# Crystals that contain cadmium, with elastic constant C11, volume per atom and longitudinal speed of sound

Given below are elastic constant C11, volume per atom and longitudinal speed of sound of 9 crystals that contain cadmium, as calculated with PET-OMat-S using UPET.

```
crystal           structure  C11 (GPa)  volume per atom (Å³)  longitudinal speed of sound (km/s)
KNbCdWO6              F-43m      303.8                13.161                               6.279
CaZnCd2O4              P3m1      118.6                16.128                               4.811
Al9CdFeMo             P-6m2      135.2                16.846                               4.404
MgCd4Se5                R3m       69.9                29.292                               3.641
Cd7HgSe8               P3m1       66.7                30.017                               3.415
MgCd3Te4              P-43m       44.7                35.869                               3.192
ZnCd7Te8               P3m1       52.9                35.501                               3.085
RbCdBr3    cubic perovskite       44.3                34.822                               3.041
Rb5Cd2As3            I4/mmm       27.6                34.811                               2.775
```

Where the volume per atom is larger, the elastic constant C11 is usually lower. Against this trend, the elastic constant C11 of MgCd3Te4 (44.7 GPa) is higher than that of Rb5Cd2As3 (27.6 GPa), even though the volume per atom of MgCd3Te4 (35.869 Å³) is larger than that of Rb5Cd2As3 (34.811 Å³). MgCd3Te4 has the largest volume per atom in the table, at 35.869 Å³. KNbCdWO6 has the smallest, at 13.161 Å³.